The table below lists the mean nearest-neighbour distance, work function and density of states near the Fermi level of 14 films with (001) faces. I calculated all values with PBEsol in VASP 6.6.1.

| crystal | crystal structure | film | mean nearest-neighbour distance (Å) | work function (eV) | DOS within 0.2 eV of the Fermi level (states/eV per atom) |
|---|---|---|---|---|---|
| Pt2Mo(001) | – | 12 Å, Pt at the surface | 2.6963 | 5.575 | 0.834 |
| TaReW(001) | – | 14 Å, Re at the surface | 2.6587 | 4.744 | 0.626 |
| Cu(001) | fcc | 10.7 Å | 2.5013 | 4.673 | 0.290 |
| Zr4SeN4O(001) | – | 8 Å, Se at the surface | 2.1287 | 4.624 | 0.099 |
| NiCu6(001) | C2/m | 15.0 Å | 2.4745 | 4.623 | 0.421 |
| Nb3Zn2(001) | – | 8 Å, Zn at the surface | 2.7810 | 4.523 | 1.004 |
| Ag(001) | fcc | 10.1 Å | 2.8407 | 4.315 | 0.256 |
| Ti2AlCu(001) | P2_1/m | 22.5 Å | 2.6166 | 4.279 | 1.041 |
| Co2Pd(001) | Immm | 7.9 Å | 2.4569 | 4.278 | 1.148 |
| TaSi2(001) | I4/mmm | 16.3 Å | 2.5964 | 4.194 | 0.301 |
| HfGa2(001) | I4_1/amd | 6.3 Å | 2.7846 | 4.125 | 0.409 |
| In(001) | I4/mmm | 11.3 Å | 3.3175 | 4.085 | 0.547 |
| Hf2NbC3(001) | I4/mmm | 6.8 Å | 2.2193 | 3.580 | 0.284 |
| ZrTi2N3(001) | Immm | 9.2 Å | 2.0894 | 3.420 | 0.352 |

I find the highest density of states near the Fermi level for Co2Pd(001), 1.148 states/eV per atom, and the lowest for Zr4SeN4O(001), 0.099 states/eV per atom. There is no clear tendency linking the densities of states near the Fermi level and the mean nearest-neighbour distances of these crystals.